The table lists the mean nearest-neighbour distance, electron affinity and minimum direct gap of 12 films with (11-20) faces that contain phosphorus, calculated with r2SCAN in the unnamed plane-wave code.

| crystal | crystal structure | film | mean nearest-neighbour distance (Å) | electron affinity (eV) | minimum direct gap (eV) |
|---|---|---|---|---|---|
| CdGeAsP(11-20) | R3m | 4.1 Å | 2.3554 | 4.36 | 1.281 |
| AlInP2(11-20) | R3m | 4.0 Å | 2.3648 | 3.58 | 2.516 |
| Ga2PN(11-20) | P3m1 | 7.0 Å | 1.9961 | 4.12 | 1.391 |
| AlP(11-20) | wurtzite | 9.7 Å | 2.3337 | 3.74 | 2.339 |
| GaAlP2(11-20) | P3m1 | 5.8 Å | 2.3257 | 4.50 | 1.694 |
| NaSnP(11-20) | P6_3mc | 9.8 Å | 2.6637 | 3.53 | 0.453 |
| Cs4CdAsP(11-20) | R3m | 12.4 Å | 3.0678 | 1.52 | 0.790 |
| Al2SbP(11-20) | P3m1 | 14.3 Å | 2.4283 | 3.94 | 1.296 |
| K4ZnP2(11-20) | R-3m | 8.4 Å | 2.7616 | 2.20 | 0.618 |
| Sc2BiP(11-20) | P6_3/mmc | 3.8 Å | 2.6391 | 4.72 | 0.892 |
| Al4GaAsP4(11-20) | R3m | 7.8 Å | 2.3415 | 4.20 | 1.821 |
| Ga2InAs2P(11-20) | P3m1 | 10.3 Å | 2.4361 | 4.05 | 1.412 |

Cs4CdAsP(11-20) has the largest mean nearest-neighbour distance, 3.0678 Å, while Ga2PN(11-20) has the smallest, 1.9961 Å. Crystals with a larger mean nearest-neighbour distance mostly have a smaller minimum direct gap. AlInP2(11-20) and Ga2PN(11-20) run against this tendency: AlInP2(11-20) has the larger mean nearest-neighbour distance (2.3648 Å against 1.9961 Å), yet its minimum direct gap is larger, 2.516 eV against 1.391 eV. CdGeAsP(11-20) and AlP(11-20) match closely in mean nearest-neighbour distance (2.3554 Å, 2.3337 Å) yet not in minimum direct gap (1.281 eV, 2.339 eV).